Calculated effective electron mass and effective hole mass of crystals that contain arsenic

The effective electron mass and effective hole mass in this table belong to 18 crystals that contain arsenic and result from calculations with PBEsol in GPAW. The structures come from an earlier relaxation with PBE, not with the method used here.

| crystal | structure | electron mass (mₑ) | hole mass (mₑ) |
|---|---|---|---|
| Au2AsPO8 | C2 | 3.05 | 2.49 |
| Au2SbAsO8 | C2 | 2.20 | 2.17 |
| Bi2AsPO8 | C2 | 0.88 | 1.71 |
| Al5Sb2As2P | Imm2 | 0.34 | 0.31 |
| PbSbAsO6 | P312 | 0.34 | 0.66 |
| Al2AsP | R3m | 0.32 | 0.27 |
| CsAu3AsCl | P3m1 | 0.18 | 0.32 |
| Al4SbAs2P | P3m1 | 0.16 | 0.26 |
| Ga8As3P5 | Pm | 0.15 | 0.16 |
| Al5GaAs6 | P3m1 | 0.09 | 0.20 |
| Al2SbAs | R3m | 0.08 | 0.17 |
| AlGa2As2P | Imm2 | 0.07 | 0.15 |
| Al2Ga4Sb2AsP3 | Cm | 0.06 | 0.14 |
| GaAlAs2 | P-4m2 | 0.06 | 0.13 |
| Al3Ga2Sb2As3 | Cm | 0.05 | 0.10 |
| AlGa2As3 | R3 | 0.04 | 0.11 |
| AlGa2SbAs2 | Cm | 0.03 | 0.07 |
| AlGa5As6 | C222 | 0.03 | 0.07 |

Split the table into the 3 crystals that contain gold and the rest. The mean effective electron mass is 1.81 mₑ in the first group and 0.18 mₑ in the second. In general, a larger effective hole mass goes with a larger effective electron mass in this table. CsAu3AsCl does not fit this tendency: its effective hole mass is larger than that of Al5Sb2As2P (0.32 mₑ against 0.31 mₑ), yet its effective electron mass is smaller, 0.18 mₑ against 0.34 mₑ.